Calculated minimum direct gap and effective electron mass of crystals of four elements

Below are 9 crystals of four elements. Their minimum direct gap and effective electron mass were calculated using revPBE as implemented in GPAW. All structures were relaxed with PBEsol before these calculations.

| crystal | structure | minimum direct gap (eV) | electron mass (mₑ) |
|---|---|---|---|
| Sr2ZrHfO6 | P4/mmm | 3.82 | 0.51 |
| Ca2ZrHfO6 | P4/mmm | 3.81 | 0.52 |
| Ba2ZrHfO6 | P4/mmm | 3.57 | 0.50 |
| Ca2ZrSnO6 | Pmm2 | 3.05 | 0.41 |
| ZrSnPb2O6 | Pmm2 | 2.30 | 0.47 |
| TiSnPb2O6 | P4mm | 2.12 | 0.81 |
| CdGeH2O4 | Pm | 1.48 | 0.26 |
| Mg2ZrHfO6 | P4/mmm | 1.22 | 0.26 |
| Al4GaIn7N12 | P3m1 | 0.53 | 0.09 |

The effective electron mass ranges from 0.09 mₑ for Al4GaIn7N12 to 0.81 mₑ for TiSnPb2O6. Crystals with a larger minimum direct gap tend to have a larger effective electron mass as well. Not every pair fits. Ba2ZrHfO6 has a minimum direct gap of 3.57 eV and TiSnPb2O6 one of 2.12 eV, yet the effective electron mass of Ba2ZrHfO6 (0.50 mₑ) is smaller than that of TiSnPb2O6 (0.81 mₑ). The 3 crystals that contain tin have a mean effective electron mass of 0.56 mₑ, against 0.36 mₑ for the rest. In Mg2ZrHfO6 0.26 mₑ, Ca2ZrHfO6 0.52 mₑ, Sr2ZrHfO6 0.51 mₑ, Ba2ZrHfO6 0.50 mₑ, where one element moves down its group, the effective electron mass shows no steady trend.